Using VASP at the PBE level, the minimum direct gap and ionisation energy were computed for 7 films with (111) faces, and the table below reports them. Before these calculations, the crystal structures had been relaxed with a different method, PBEsol.

| crystal | crystal structure | film | minimum direct gap (eV) | ionisation energy (eV) |
|---|---|---|---|---|
| SrF2(111) | fluorite | 13.3 Å | 6.533 | 7.70 |
| Cs2HfCl6(111) | Fm-3m | 5.9 Å | 4.359 | 6.84 |
| Cs2TiCl6(111) | Fm-3m | 11.8 Å | 2.355 | 6.61 |
| Cu2O(111) | Pn-3m | 4.9 Å | 0.812 | 5.17 |
| Ag8SeO3(111) | – | 11 Å, Se at the surface | 0.667 | 5.04 |
| Ag8SO3(111) | – | 11 Å, S at the surface | 0.653 | 5.14 |
| Ag2O(111) | – | 11 Å, O at the surface | 0.411 | 4.97 |

Among all entries, SrF2(111) shows the highest ionisation energy and Ag2O(111) the lowest ionisation energy, with values of 7.70 eV and 4.97 eV respectively. As a broad tendency, the crystals with a larger minimum direct gap are also the ones with a higher ionisation energy, though not in every case.

The comparison between Ag8SeO3(111) and Ag8SO3(111) departs from this pattern, since Ag8SeO3(111) has the larger minimum direct gap, 0.667 eV against 0.653 eV, while its ionisation energy is lower, 5.04 eV against 5.14 eV. A mean ionisation energy of 5.08 eV is found for the 4 crystals that contain oxygen, and one of 7.05 eV for the remaining crystals.